# Calculated electron affinity, band gap and ionisation energy of films with (110) faces

Calculated values of electron affinity, band gap and ionisation energy are given for 11 films with (110) faces. All calculations were carried out in GPAW at the HSE06@PBE level. The geometries are those obtained from an earlier relaxation with r2SCAN.

```
crystal,crystal structure,film,electron affinity (eV),band gap (eV),ionisation energy (eV)
Na3Sb(110),Fm-3m,10.7 Å,2.8,0.76,3.56
BaSe(110),rock salt,11.6 Å,2.0,2.36,4.34
LaSO(110),Cmce,8.0 Å,1.4,3.02,4.38
NbRuSb(110),half-Heusler,8.7 Å,3.9,0.50,4.43
Na2Se(110),antifluorite,4.8 Å,2.1,2.95,5.02
SrC2(110),I4/mmm,14.6 Å,2.6,2.93,5.53
NaNO2(110),Imm2,6.1 Å,2.3,4.71,7.06
LiCl(110),rock salt,19.7 Å,1.3,6.40,7.70
HfSnO4(110),I4_1md,9.6 Å,5.0,4.08,9.07
TaAlO4(110),I4_1md,4.6 Å,3.5,5.75,9.23
BSbO4(110),I4_1/amd,4.4 Å,6.2,3.24,9.39
```

A tendency is seen for the ionisation energy to be higher where the band gap is larger. One deviation is found for LiCl(110) and BSbO4(110). The band gap is 6.40 eV for LiCl(110) and 3.24 eV for BSbO4(110), while the ionisation energy is 7.70 eV and 9.39 eV, so the ionisation energy of LiCl(110) is lower despite its larger band gap. Averaged over the 3 crystals that contain antimony, the band gap is 1.50 eV. For the other crystals the average is 4.03 eV.